**A table of elastic constant C33 and lattice parameter a for crystals of space group I-42m that contain selenium**

Using PBEsol as implemented in the unnamed code, we computed the elastic constant C33 and lattice parameter a of 10 crystals of space group I-42m that contain selenium, and the table shows them side by side.

| crystal | C33 (GPa) | a (Å) |
|---|---|---|
| Mg2AlCuSe4 | 78.07 | 5.7296 |
| CdAg2SiSe4 | 72.47 | 5.8052 |
| CdAg2GeSe4 | 69.35 | 5.8691 |
| Ag2HgGeSe4 | 67.80 | 5.8999 |
| Al4GeSb2Se | 83.50 | 5.9501 |
| Ag2HgSnSe4 | 63.90 | 6.0078 |
| AlAgHg2Se4 | 65.34 | 6.0147 |
| MgCd2HgSe4 | 62.55 | 6.0457 |
| Ca2GaAgSe4 | 56.65 | 6.1728 |
| BaNa2SiSe4 | 46.45 | 7.4063 |

Of all the crystals listed, BaNa2SiSe4 has the largest lattice parameter a (7.4063 Å) and Mg2AlCuSe4 the smallest lattice parameter a (5.7296 Å). As a rule, though not without exceptions, the lattice parameter a is smaller where the elastic constant C33 is higher. One pair that goes against it is Al4GeSb2Se and CdAg2SiSe4. Although Al4GeSb2Se has the higher elastic constant C33, 83.50 GPa compared with 72.47 GPa, its lattice parameter a of 5.9501 Å is larger than the 5.8052 Å of CdAg2SiSe4.